The following table holds calculated elastic constant C11, elastic constant C33, longitudinal speed of sound and transverse speed of sound for 13 crystals of three elements. UPET 0.3.1 was used with PET-OMat-S for all of them.

```
crystal	structure	C11 (GPa)	C33 (GPa)	longitudinal speed of sound (km/s)	transverse speed of sound (km/s)
Ni2HgSe3	P-3m1	90	52	2.92	1.501
Ge2SnPb	P-4m2	77	60	3.39	1.907
InNiAu2	P4/mmm	155	154	3.43	1.429
MgSiAs2	P3m1	63	102	4.55	2.186
Co5Ni2Pt3	P3m1	372	323	4.75	2.231
Li5BrCl4	R-3m	59	62	4.80	2.820
MnNi2Cu2	I4/mmm	194	203	4.93	2.662
Ca2PCl	R-3m	74	52	5.07	2.907
Si2Ge2Sn	R3m	118	128	5.13	3.059
CoPdSi2	P4/mmm	206	208	5.17	1.798
MnFe2Co	R3m	309	397	5.44	3.479
Nb2RuC	P6_3/mmc	380	410	6.33	3.204
Al5As2N3	I-4m2	168	150	7.09	3.668
```

Crystals with a higher transverse speed of sound mostly have a higher longitudinal speed of sound as well. Not every pair follows the trend. For Li5BrCl4, the transverse speed of sound is 2.820 km/s and the longitudinal speed of sound is 4.80 km/s. For CoPdSi2, they are 1.798 km/s and 5.17 km/s. So Li5BrCl4 has the higher transverse speed of sound but the lower longitudinal speed of sound. The highest longitudinal speed of sound in the table belongs to Al5As2N3, at 7.09 km/s. The lowest belongs to Ni2HgSe3, at 2.92 km/s.